## Values of band gaps for crystals of space group P4mm

We calculated the band gaps of 20 crystals of space group P4mm with HSE06, using the unnamed code, and collected the results in this table. All geometries were relaxed with PBE first, and the values here were calculated on those. No calculation is needed for the mean atomic mass, since the formula fixes it.

| crystal | band gap (eV) | mean atomic mass (u) |
|---|---|---|
| SrCaTi2O6 | 3.34 | 31.9 |
| HfPbO3 | 3.24 | 86.7 |
| Ti2SnPb3O9 | 2.33 | 65.3 |
| SrZr2PbO6 | 4.33 | 57.3 |
| SrHf2PbO6 | 4.44 | 74.8 |
| Ba2TiPbO6 | 2.17 | 62.6 |
| Ba2ZrTiO6 | 3.26 | 51.0 |
| InCuO2 | 0.00 | 52.6 |
| Pb2BrClF2 | 4.08 | 94.6 |
| Zr2Ge2SO | 0.00 | 62.6 |
| PbTiO3 | 3.30 | 60.6 |
| ZrTiPb2O6 | 3.76 | 64.9 |
| MgCd2SnO4 | 0.98 | 54.0 |
| BaSrTi2O6 | 3.29 | 41.7 |
| ZrTi2Pb3O9 | 3.14 | 63.5 |
| BaTiO3 | 3.29 | 46.6 |
| WSO6 | 2.76 | 39.0 |
| FeBiSO2 | 2.69 | 65.8 |
| HfTi2Pb3O9 | 3.07 | 69.3 |
| SrSn2PbO6 | 2.53 | 62.8 |

Zr2Ge2SO and SrSn2PbO6 nearly match in mean atomic mass (62.6 u and 62.8 u), while their values of band gap, 0.00 eV and 2.53 eV, are clearly apart. In this table, the mean atomic mass and the band gap don't seem to be related in any clear way. On average, the band gap is 1.82 eV for the 3 crystals that contain sulfur and 2.97 eV for the rest.